The table lists the bulk modulus, Young's modulus and formation energy of 8 crystals that contain selenium, as calculated with PET-OMat-S in UPET 0.3.1.

| crystal | bulk modulus (GPa) | Young's modulus (GPa) | formation energy (eV/atom) |
|---|---|---|---|
| MgZnSe2 (Pmc2_1) | 49.48 | 53.1 | -0.9715 |
| Zn2SeS (Cm) | 61.65 | 78.3 | -0.7532 |
| Ta3NbSe8 (C2/m) | 64.61 | 124.6 | -0.6108 |
| Zn4Te2SeS (P1) | 50.56 | 63.2 | -0.5796 |
| MgCdHg3Se5 (Imm2) | 42.58 | 40.4 | -0.4836 |
| InTlCu2Se4 (P222_1) | 49.90 | 51.2 | -0.3339 |
| GeSnTeSe (P1) | 29.04 | 38.2 | -0.2457 |
| Ag2HgSnSe2S2 (Cm) | 45.59 | 39.4 | -0.2371 |

Where the Young's modulus is higher, the formation energy is, as a rule, lower. Against this trend, the formation energy of Ta3NbSe8 (-0.6108 eV/atom) is higher than that of MgZnSe2 (-0.9715 eV/atom), even though the Young's modulus of Ta3NbSe8 (124.6 GPa) is higher than that of MgZnSe2 (53.1 GPa).